## Lattice parameter b and shear modulus in crystals of space group Ama2 that contain tin

The lattice parameter b and shear modulus shown here were calculated for 11 crystals of space group Ama2 that contain tin with UPET 0.3.1 at the PET-OMat-S level.

```
crystal,b (Å),shear modulus (GPa)
Cu2AgSn,10.26,13
Ti2NiSn,10.00,24
NiRe2Sn,9.75,38
Ni2CuSn,9.35,51
Mn2NiSn,9.35,70
Fe2NiSn,9.33,66
CdAg2SnTe2Se2,8.98,8
CdAg2SnSe4,8.68,9
Zn2GeSnAs4,8.25,29
BeCu2SnSe4,8.05,19
Nb2VSn,7.41,35
```

Mn2NiSn has the highest shear modulus in the table (70 GPa), and CdAg2SnTe2Se2 has the lowest shear modulus (8 GPa). Compared crystal by crystal, lattice parameter b and shear modulus follow no recognizable pattern.